Minimum direct gap and effective electron mass across crystals of four elements

This table holds calculated values of minimum direct gap and effective electron mass for 13 crystals of four elements. The calculations used optB88-vdW and were run in CP2K. Before these calculations, all structures were relaxed with a different method, r2SCAN. Unlike the other columns, the mean atomic mass comes from the formula and not from the calculations.

| crystal | structure | minimum direct gap (eV) | mean atomic mass (u) | electron mass (mₑ) |
|---|---|---|---|---|
| Cs2Ba2Br3Cl3 | Pmm2 | 4.0 | 89 | 0.43 |
| SrCaAsI | Pmm2 | 1.0 | 82 | 0.27 |
| ZrZnCu2Se4 | I-42m | 0.7 | 75 | 0.61 |
| NbInCS | R3m | 0.7 | 63 | 0.92 |
| La2LuAlO6 | P-6m2 | 3.5 | 58 | 0.44 |
| La2LuAlO6 | C2/m | 3.9 | 58 | 0.84 |
| Sr3ZrHf2O9 | P4/mmm | 3.9 | 57 | 0.51 |
| SrTe2C2N2 | C2/c | 2.4 | 56 | 1.05 |
| La2YAlO6 | P4/mmm | 1.8 | 49 | 0.49 |
| Ti4Pb2O9F2 | C2/m | 2.6 | 46 | 1.73 |
| Al2GaIn3N6 | P3m1 | 0.3 | 46 | 0.10 |
| K2TaNbO6 | Cm | 2.4 | 45 | 0.60 |
| Rb2KAlF6 | Fm-3m | 6.8 | 35 | 0.49 |

We find no clear link between the mean atomic mass and the minimum direct gap for this set of crystals. At the top of the minimum direct gap range stands Rb2KAlF6 with 6.8 eV. At the bottom stands Al2GaIn3N6 with 0.3 eV.